For 10 crystals of space group P6_3/mmc, we calculated the volumes per atom with PW91 as implemented in GPAW 26.7.0. The mean atomic mass in the table is not a result of the calculations. It follows directly from the chemical formula.

| crystal | volume per atom (Å³) | mean atomic mass (u) |
|---|---|---|
| Pt2Ge | 16.03 | 154 |
| TaGe | 22.24 | 127 |
| Pd2Ge | 15.36 | 95 |
| ReC2 | 9.72 | 70 |
| TiGe | 21.61 | 60 |
| NbC | 13.15 | 52 |
| MoN2 | 9.53 | 41 |
| MoB2 | 9.19 | 39 |
| Si | 20.46 | 28 |
| Al | 16.67 | 27 |

The largest volume per atom in the table belongs to TaGe, at 22.24 Å³, and the smallest volume per atom to MoB2, at 9.19 Å³. No consistent trend connects the volume per atom with the mean atomic mass in this table.